**Point defects in crystals that contain aluminium and their calculated gap between filled and empty levels and maximum atomic spin moment**

The table below lists the gap between filled and empty levels and maximum atomic spin moment of 14 point defects in crystals that contain aluminium, all calculated with SCAN in VASP 6.6.1. Before these calculations, all structures were relaxed with r2SCAN.

```
crystal    crystal structure                                               defect  gap between filled and empty levels (eV)  max. spin moment of an atom (μB)
AlN                 wurtzite                           Mg-doped, cell of 36 atoms                                     0.000                              0.22
YAlO3                    R32                           Hf-doped, cell of 40 atoms                                     0.854                              0.44
AlGaIn2N4                I-4                                             12.5% Cd                                     0.000                              0.17
Al2SiO5                  P-1                           Mg-doped, cell of 32 atoms                                     0.000                              0.12
Al2O3                    R-3           Al vacancy (site 2 of 3), cell of 39 atoms                                     0.017                              0.30
TaAlO4                  Pbcn                         Ta vacancy, cell of 47 atoms                                     0.911                              1.00
Al2Ga3As5                R3m                           Fe-doped, cell of 30 atoms                                     0.158                              3.58
GaAl3N4                 P3m1           Al vacancy (site 3 of 3), cell of 31 atoms                                     0.815                              0.56
ScAl2N3                   Cm                                              8.33% C                                     0.777                              0.32
Al5AsP4                 Imm2  Al vacancy (next to 1 As and 3 P), cell of 29 atoms                                     0.259                              0.31
Al3InN4                P-43m                          N vacancy, cell of 31 atoms                                     0.000                              0.07
ScAlN2                   R3m                    Al interstitial, cell of 29 atoms                                     0.017                              0.20
AlGaS3                    Cm           Al vacancy (4-fold site), cell of 29 atoms                                     0.665                              0.39
AlIn4As5                 R3m           In vacancy (site 2 of 4), cell of 29 atoms                                     0.000                              0.14
```

In general, a larger maximum atomic spin moment goes along with a larger gap between filled and empty levels in this set. Fe-doped Al2Ga3As5 and Hf-doped YAlO3 go against this: Fe-doped Al2Ga3As5 has the larger maximum atomic spin moment of the two (3.58 μB against 0.44 μB), yet its gap between filled and empty levels is smaller (0.158 eV against 0.854 eV). A mean gap between filled and empty levels of 0.000 eV is found for the 3 crystals that contain indium, against 0.407 eV for all other entries.